## Computed substitution energy, distance to the site's neighbours and change in volume per atom of point defects in crystals that contain zirconium

The table lists 12 point defects in crystals that contain zirconium. For each, the substitution energy, distance to the site's neighbours and change in volume per atom come from PBE+D3(BJ) calculations run in VASP 6.6.1.

| crystal | crystal structure | defect | substitution energy (eV) | mean distance to neighbours (Å) | change in volume (%) |
|---|---|---|---|---|---|
| ZrPdWS6 | Cm | Cl-doped, cell of 27 atoms | -0.6 | 2.56 | 1.104 |
| ZrSn2Se2S4 | P3m1 | Nb-doped, cell of 36 atoms | 2.0 | 2.56 | -1.504 |
| ZrHfTeS3 | P3m1 | Nb-doped, cell of 24 atoms | 2.3 | 2.51 | -2.171 |
| ZrHf2Se4S2 | P3m1 | Sb-doped, cell of 36 atoms | 2.4 | 2.91 | 0.068 |
| ZrTiS4 | P-3m1 | P-doped, cell of 24 atoms | 2.5 | 2.58 | -1.947 |
| ZrHfTiSe6 | P3m1 | Sc-doped, cell of 36 atoms | -0.1 | 2.66 | -0.338 |
| ZrSnSe4 | P-3m1 | Ga-doped, cell of 24 atoms | 0.5 | 2.62 | -2.878 |
| Zr2HfSe4S2 | P3m1 | Bi-doped, cell of 36 atoms | 2.5 | 3.05 | 0.586 |
| ZrSnSe2S2 | P3m1 | Bi-doped, cell of 24 atoms | 1.1 | 2.74 | 1.251 |
| ZrCl3 | P6_3/mcm | Sn-doped, cell of 24 atoms | 2.0 | 2.86 | 4.927 |
| Zr2SeS3 | P3m1 | P-doped, cell of 24 atoms | 2.0 | 2.50 | 1.280 |
| ZrHf2TaSe8 | P2/m | La-doped, cell of 24 atoms | 0.8 | 2.86 | 3.851 |

- With distances to the site's neighbours of 2.56 Å and 2.58 Å, Cl-doped ZrPdWS6 and P-doped ZrTiS4 are close in distance to the site's neighbours, yet their substitution energies of -0.6 eV and 2.5 eV are not.
- Sorting by distance to the site's neighbours does not sort the substitution energy in any recognizable way.
- Averaged over the 8 crystals that contain sulfur, the substitution energy is 1.8 eV, against 0.8 eV for the rest.

Each defect is neutral, and its energy is taken relative to the pure elements with which atoms are exchanged.